Table of shear modulus and elastic constant C44 for crystals that contain zinc

Each of the 19 crystals that contain zinc in the table has its shear modulus and elastic constant C44 listed, as calculated with SevenNet-l3i5+D3(BJ) in SevenNet 0.13.0.

```
crystal       structure  shear modulus (GPa)  C44 (GPa)
ZnS            wurtzite                 28.8       24.7
ZnInTlO4            R3m                 35.0       38.8
ZnS              P6_3mc                 29.2       25.1
Zn2PI               R3m                 14.8        6.1
MgZn3CdO5           R3m                 31.3       23.2
Zn2Cd2TeSe2S        R3m                 14.4       12.7
ScZnInO4            R3m                 49.6       48.2
Zn4CdTe5            R3m                 16.6       14.2
ZnHgSeS             R3m                 13.9       11.9
ZnAlTlO4            R3m                 44.2       42.4
ZnO            P4_2/mnm                 28.2       28.3
Zn3HgTe4           P3m1                 14.8       12.8
ZnI2O6               P3                 20.3       22.5
Zn4Cd3Se3S4         R3m                 15.7       11.1
ZnCdSe2             R3m                 14.5       12.2
MgZn3HgS5           R3m                 21.1       17.7
ZnPbP2            I-42d                 22.2       31.0
Zn3Cd2Te5           R3m                 14.5       12.5
ZnPb2I6            P3m1                  3.8        4.2
```

For the shear modulus, the two ends of the table are ZnPb2I6 at 3.8 GPa and ScZnInO4 at 49.6 GPa. In most pairs, the crystal with the higher elastic constant C44 also has the higher shear modulus.

Zn2Cd2TeSe2S and Zn4Cd3Se3S4 go against this. The elastic constant C44 is 12.7 GPa for Zn2Cd2TeSe2S and 11.1 GPa for Zn4Cd3Se3S4, while the shear modulus is 14.4 GPa for Zn2Cd2TeSe2S and 15.7 GPa for Zn4Cd3Se3S4, so Zn2Cd2TeSe2S has the lower shear modulus despite its higher elastic constant C44. We find a further exception in ZnPbP2 and MgZn3CdO5. Here ZnPbP2 has the higher elastic constant C44, 31.0 GPa versus 23.2 GPa, while its shear modulus of 22.2 GPa is lower than the value of 31.3 GPa for MgZn3CdO5. Averaged over the 6 crystals that contain oxygen, the shear modulus is 34.8 GPa, against 17.3 GPa for the rest.